# Summary of ionisation energy and minimum direct gap in films that contain phosphorus

Below are ionisation energy and minimum direct gap of 10 films that contain phosphorus, all computed with PBEsol+D3(BJ) using GPAW. The geometries come from an earlier PBE relaxation.

\begin{tabular}{lrrrr}
\hline
crystal & crystal structure & film & ionisation energy (eV) & minimum direct gap (eV) \\
\hline
AlP(11-20) & wurtzite & 11.7 Å & 5.774 & 1.8 \\
Al4GaP5(100) & I-4 & 4.4 Å & 5.780 & 0.7 \\
Al2Ga3As3P2(100) & Imm2 & 4.0 Å & 5.587 & 1.9 \\
Al3Ga2As3P2(100) & Imm2 & 8.0 Å & 5.386 & 1.2 \\
In2AsP(11-20) & R3m & 4.3 Å & 5.298 & 1.7 \\
AlIn2As2P(010) & Cm & 6.3 Å & 5.168 & 0.9 \\
GaP(110) & zinc blende & 7.8 Å & 5.378 & 1.9 \\
InP(10-10) & wurtzite & 14.6 Å & 5.173 & 0.8 \\
GaInP2(11-20) & R3m & 4.1 Å & 5.585 & 2.0 \\
Al5GaAs4P2(010) & Cm & 18.0 Å & 5.314 & 1.4 \\
\hline
\end{tabular}

The minimum direct gap and the ionisation energy show no clear relation in this table. The 4 crystals that contain indium have a mean ionisation energy of 5.306 eV, the others one of 5.537 eV. With 5.780 eV, Al4GaP5(100) tops the table in ionisation energy. At the bottom is AlIn2As2P(010), with 5.168 eV.